## Computed lattice parameter a, elastic constant C44, density and shear modulus across crystals with the zinc-blende structure

For 11 crystals with the zinc-blende structure I computed the lattice parameter a, elastic constant C44, density and shear modulus with MACE-MPA-0 in MACE 0.3.16, and the results are collected in the table below.

```
crystal	a (Å)	C44 (GPa)	density (g/cm³)	shear modulus (GPa)
TiC	4.71	70	3.8	58
SiGe	5.58	54	3.9	43
ZnO	4.63	65	5.4	41
GaP	5.51	51	4.0	41
ZnS	5.45	47	4.0	31
SiSn	6.02	32	4.5	26
InAs	6.20	30	5.3	20
GeSn	6.11	25	5.6	19
CdO	5.15	30	6.2	18
CuBr	5.75	16	5.0	12
GaGe	5.79	15	4.9	9
```

There is a general tendency for the shear modulus to be lower where the density is higher, with some exceptions. This does not hold for ZnO and GaGe: the density of ZnO is higher (5.4 g/cm³ compared with 4.9 g/cm³), but its shear modulus is higher, 41 GPa against 9 GPa.